## Results for crystals that contain iron: density and volume per atom

For 7 crystals that contain iron I computed the density and volume per atom with PBE in VASP. The table gives the results.

| crystal | structure | density (g/cm³) | volume per atom (Å³) |
|---|---|---|---|
| FeCo5 | P4/mmm | 8.76 | 11.1 |
| FeNi3 | Cu3Au type | 8.67 | 11.1 |
| Fe2Sb | Pn-3m | 3.96 | 32.6 |
| Mg4FeO3 | P4/mmm | 3.88 | 10.8 |
| Fe3PbO4 | P4/mmm | 8.03 | 11.3 |
| Cd3Fe | Fm-3m | 8.97 | 18.2 |
| Al3FeCo2 | P-3m1 | 6.05 | 11.6 |

At the top of the range in density is Cd3Fe with 8.97 g/cm³, at the bottom Mg4FeO3 with 3.88 g/cm³. Across these crystals, the density shows no clear dependence on the volume per atom. Density is the mean atomic mass divided by the volume per atom. With the mass in u and the volume in Å³, multiplying by 1.6605 gives g/cm³.